# Results for crystals of space group P-62m: elastic constant C11 and volume per atom

PET-OMat-S calculations in UPET give the elastic constant C11 and volume per atom shown below for 13 crystals of space group P-62m.

| crystal | C11 (GPa) | volume per atom (Å³) |
|---|---|---|
| TaW2N3 | 613 | 10.59 |
| Mn3Ni3AsP2 | 213 | 12.08 |
| TaC | 401 | 12.25 |
| Ti3Co3SiGe2 | 265 | 13.47 |
| Ti12Si4BC | 275 | 14.49 |
| Ti3Mo3SiGe2 | 288 | 15.58 |
| Ti3P2S3 | 219 | 16.99 |
| Zr3Ti3SiGe2 | 210 | 18.06 |
| CaMgCdS3 | 102 | 23.12 |
| Ba2NaLiAs2 | 39 | 29.55 |
| K5AgS3 | 32 | 33.86 |
| Ba2NaLiBi2 | 31 | 36.30 |
| K5LiSe3 | 28 | 36.43 |

Where the elastic constant C11 is higher, the volume per atom is usually smaller. An exception: Ti3Mo3SiGe2 has the higher elastic constant C11 (288 GPa against 213 GPa for Mn3Ni3AsP2) but a larger volume per atom (15.58 Å³ against 12.08 Å³).